Below are mean nearest-neighbour distance and density of 9 crystals that contain zinc. We calculated them with UPET at the PET-OMat-S level. The mean atomic mass is not a calculated result. It follows from the formula.

| crystal | structure | mean nearest-neighbour distance (Å) | mean atomic mass (u) | density (g/cm³) |
|---|---|---|---|---|
| ZnTe | P6_3mc | 2.68 | 96 | 5.423 |
| Zn4Se3S | Pm-3m | 2.66 | 66 | 5.849 |
| Zn8Cu5 | I-43m | 2.54 | 65 | 8.011 |
| VZn3 | Cu3Au type | 2.71 | 62 | 7.316 |
| V2Zn5Al | C222 | 2.70 | 57 | 6.416 |
| Zn3BeS4 | P-43m | 2.23 | 42 | 3.712 |
| MgZn3O4 | R3m | 2.00 | 36 | 4.779 |
| VZn2AsO7 | C2/m | 1.80 | 34 | 4.444 |
| MgZnF4 | I4_1/amd | 2.18 | 28 | 4.292 |

The mean nearest-neighbour distance ranges from 1.80 Å for VZn2AsO7 to 2.71 Å for VZn3. In this table, mean atomic mass and mean nearest-neighbour distance tend to rise together.

ZnTe and VZn3 go against this tendency. ZnTe has the higher mean atomic mass (96 u against 62 u), but its mean nearest-neighbour distance is smaller (2.68 Å against 2.71 Å). Likewise, Zn4Se3S and V2Zn5Al do not follow the tendency. The mean atomic mass is higher for Zn4Se3S (66 u) than for V2Zn5Al (57 u). The mean nearest-neighbour distance of Zn4Se3S is nonetheless smaller (2.66 Å vs. 2.70 Å).